**Maximum zone-centre phonon frequency without LO shift, minimum optical phonon frequency and formation energy of crystals of three elements**

For 10 crystals of three elements, the maximum zone-centre phonon frequency without LO shift, minimum optical phonon frequency and formation energy were calculated with PBEsol using GPAW 26.7.0, and the results are given below.

| crystal | structure | max. phonon at Γ, no LO shift (cm⁻¹) | min. optical phonon at Γ (cm⁻¹) | formation energy (eV/atom) |
|---|---|---|---|---|
| Ti3VC4 | I4/mmm | 685.1 | 272 | -0.80 |
| SrCdF4 | P4/mmm | 379.5 | 109 | -3.02 |
| Li2SnTe3 | Imm2 | 348.2 | 19 | -0.52 |
| Ga4As3P | P-43m | 343.9 | 73 | -0.32 |
| VFeSb | half-Heusler | 286.8 | 224 | -0.28 |
| CdAg2S2 | P-3m1 | 251.9 | 74 | -0.19 |
| Co2AgIr | P4/mmm | 244.7 | 107 | 0.39 |
| AlInSi | half-Heusler | 216.9 | 167 | 0.27 |
| InAuSb2 | P3m1 | 173.7 | 26 | 0.10 |
| PbSnS2 | P4/mmm | 144.3 | -79 | -0.51 |

The calculated formation energy was highest for Co2AgIr (0.39 eV/atom) and lowest for SrCdF4 (-3.02 eV/atom). As a tendency, the maximum zone-centre phonon frequency without LO shift was lower for crystals with a higher formation energy. CdAg2S2 was an exception when compared with PbSnS2. Its formation energy was higher, -0.19 eV/atom against -0.51 eV/atom, and yet its maximum zone-centre phonon frequency without LO shift was higher, 251.9 cm⁻¹ against 144.3 cm⁻¹. In the phonon table, negative frequencies were used to denote imaginary frequencies. An imaginary frequency indicated that the structure was not stable in the form that was calculated.